### Crystals that contain tantalum, mean nearest-neighbour distance, formation energy and density of states near the Fermi level

This table holds the calculated mean nearest-neighbour distance, formation energy and density of states near the Fermi level of 11 crystals that contain tantalum. The calculations were done in VASP at the LAK level. No calculation is involved in the mean atomic mass. It is fixed by the formula.

```
crystal	structure	mean nearest-neighbour distance (Å)	formation energy (eV/atom)	mean atomic mass (u)	DOS within 0.2 eV of the Fermi level (states/eV per atom)
TaVN2	Pmm2	2.1624	-1.2105	64.98	0.058
Ta3MoN4	P-6m2	2.2294	-1.0131	86.85	0.384
Ta2N	P-31m	2.1679	-0.9563	125.30	0.303
TaNbIr6	P-6m2	2.7600	-0.7212	178.40	0.345
TaWMoP3	R3	2.4866	-0.6144	92.28	0.492
ZrTa3Si4	Pm	2.5335	-0.4938	93.30	0.450
Ta3AlC4	Cmmm	2.2041	-0.4499	77.23	0.252
TiTaSi2	R-3m	2.5615	-0.2041	71.25	0.528
TaSi	Cmmm	2.6000	-0.1550	104.52	0.378
ZrTa2SiC4	P3m1	2.0254	-0.1042	66.16	0.561
TaAu	P4/nmm	2.8687	-0.0065	188.96	1.021
```

TaAu has the largest mean nearest-neighbour distance of all entries (2.8687 Å), while ZrTa2SiC4 has the smallest (2.0254 Å). On the whole, a higher mean atomic mass tends to come with a larger mean nearest-neighbour distance. Ta2N and TiTaSi2 go against this tendency. With a mean atomic mass of 125.30 u, Ta2N is above TiTaSi2 (71.25 u), while the mean nearest-neighbour distance of Ta2N, 2.1679 Å, is smaller than that of TiTaSi2, 2.5615 Å.